The following table summarizes calculated minimum direct gap, minimum optical phonon frequency and lattice parameter c for 7 crystals of space group Cm. The calculations employed r2SCAN as implemented in VASP.

| crystal | minimum direct gap (eV) | min. optical phonon at Γ (cm⁻¹) | c (Å) |
|---|---|---|---|
| Al4As3P | 2.192 | 80.96 | 6.8720 |
| Cu2HgSiTe3S | 0.374 | 26.32 | 7.0423 |
| Al2InBiP2 | 0.925 | 58.07 | 5.9068 |
| In4As3P | 0.335 | 43.78 | 7.4181 |
| Ag2HgSiTe3S | 0.634 | 22.94 | 7.4026 |
| Al2InSbP2 | 1.390 | 71.99 | 5.8495 |
| Ga4As3P | 1.167 | 61.99 | 6.8480 |

Of all entries, Al4As3P shows the highest minimum optical phonon frequency, 80.96 cm⁻¹, whereas the minimum optical phonon frequency of Ag2HgSiTe3S, 22.94 cm⁻¹, is the lowest. A higher minimum optical phonon frequency is, for the most part, accompanied by a larger minimum direct gap. This tendency is not without exceptions. Although In4As3P has the higher minimum optical phonon frequency (43.78 cm⁻¹ against 22.94 cm⁻¹ for Ag2HgSiTe3S), its minimum direct gap of 0.335 eV is smaller than that of Ag2HgSiTe3S, 0.634 eV. Averaged over the 3 crystals that contain aluminium, the minimum optical phonon frequency is 70.34 cm⁻¹. The other crystals average 38.76 cm⁻¹. Substitution down a single group, as in Al4As3P 80.96 cm⁻¹, Ga4As3P 61.99 cm⁻¹, In4As3P 43.78 cm⁻¹, lowers the minimum optical phonon frequency at each step.